### Maximum atomic spin moment and volume per atom across crystals of space group P4/mbm

The maximum atomic spin moment and volume per atom below are computed values. We got them with PBE+U in VASP, for 12 crystals of space group P4/mbm. The mean atomic mass isn't a calculated result. It follows straight from the formula.

| crystal | max. spin moment of an atom (μB) | volume per atom (Å³) | mean atomic mass (u) |
|---|---|---|---|
| BaGd2MnO5 | 6.8 | 14.87 | 65.2 |
| CsNa2NiF5 | 1.8 | 16.16 | 37.0 |
| Rb3MnF7 | 3.0 | 18.37 | 40.4 |
| Rb2KVF7 | 1.0 | 18.44 | 35.8 |
| Eu5B4P6 | 6.7 | 19.90 | 65.9 |
| Rb3NiF5 | 1.8 | 20.33 | 45.6 |
| Rb3CoF5 | 2.7 | 20.67 | 45.6 |
| Gd2InPd2 | 6.9 | 23.05 | 128.4 |
| Gd2MgPd2 | 7.0 | 23.19 | 110.3 |
| Eu2InCo2 | 6.8 | 23.22 | 107.3 |
| Eu2InAu2 | 6.8 | 27.72 | 162.5 |
| Li2Eu2Hg | 6.9 | 29.59 | 103.7 |

Which crystal has the largest maximum atomic spin moment? That's Gd2MgPd2, at 7.0 μB. The smallest belongs to Rb2KVF7, at 1.0 μB. Now compare the maximum atomic spin moment with the mean atomic mass. A larger maximum atomic spin moment mostly comes with a higher mean atomic mass.

But look at Li2Eu2Hg and Eu2InAu2. Li2Eu2Hg has the larger maximum atomic spin moment, 6.9 μB against 6.8 μB. Yet its mean atomic mass is lower: 103.7 u against 162.5 u. Compare Eu5B4P6 and Eu2InAu2. The maximum atomic spin moment is almost the same, 6.7 μB and 6.8 μB. The mean atomic mass isn't: 65.9 u against 162.5 u.